Using SIESTA, we computed the volume per atom and effective hole mass of 7 crystals that contain potassium at the LDA level. The results are listed in the table. The mean atomic mass is determined by the composition and is therefore not an outcome of the calculations.

```
crystal    structure  mean atomic mass (u)  volume per atom (Å³)  hole mass (mₑ)
KMgHBr2         Pmmm                    45                 21.91            1.37
KBaZrNbO6      F-43m                    46                 13.40            1.32
KInTe2        I4/mcm                   102                 31.71            0.53
KNaLi2Te2       Pccm                    55                 25.52            0.51
KYS2            R-3m                    48                 24.18            0.51
KYSe2           R-3m                    71                 27.12            0.39
KTl2Bi3S6       C2/m                   106                 25.83            0.32
```

- Among the crystals considered, KMgHBr2 has the largest effective hole mass (1.37 mₑ), whereas KTl2Bi3S6 has the smallest effective hole mass (0.32 mₑ).
- A higher mean atomic mass is, for most of the crystals, accompanied by a smaller effective hole mass.
- Comparing KInTe2 and KNaLi2Te2 shows a deviation from this behaviour, since KInTe2 combines a higher mean atomic mass (102 u against 55 u) with an effective hole mass that is larger (0.53 mₑ against 0.51 mₑ).